A table of band gaps for crystals with the antifluorite structure

This table gives calculated values of band gaps for 19 crystals with the antifluorite structure. The calculations were done with r2SCAN in VASP. Note for beginners: the structures were not relaxed with the same method. That step was done beforehand with PBEsol. Bear in mind that the mean atomic mass needs no calculation of this kind, since it comes straight from the formula.

```
crystal  mean atomic mass (u)  band gap (eV)
Pd2Si                   80.31          0.000
Na2Te                   57.86          2.713
Na2Se                   41.65          2.705
Mg2Pb                   85.27          0.244
Ti2Ru                   65.60          0.000
Ca2Ge                   50.93          0.789
Ca2Pb                   95.79          0.892
Mg2Si                   25.56          0.441
K2S                     36.75          2.822
Ti2Co                   51.56          0.000
Mg2Ge                   40.41          0.432
K2Se                    52.39          2.599
Ti2Ni                   51.48          0.000
In2Au                  142.20          0.000
Li2S                    15.31          3.864
Zn2Pb                  112.65          0.000
Li2Te                   47.16          2.883
Ga2Au                  112.14          0.000
Cd2Pt                  139.97          0.000
```

Compare K2Se with Ti2Ni. Their mean atomic mass is almost identical, at 52.39 u and 51.48 u, yet the band gap is 2.599 eV for K2Se and 0.000 eV for Ti2Ni. There is a tendency here: the higher the mean atomic mass, the smaller the band gap. It does not hold for every pair. Compared with Ti2Ni, Ca2Pb has the higher mean atomic mass (95.79 u against 51.48 u), yet its band gap of 0.892 eV is larger than the 0.000 eV of Ti2Ni. The 3 crystals that contain titanium have a mean band gap of 0.000 eV, while the rest have a mean of 1.274 eV.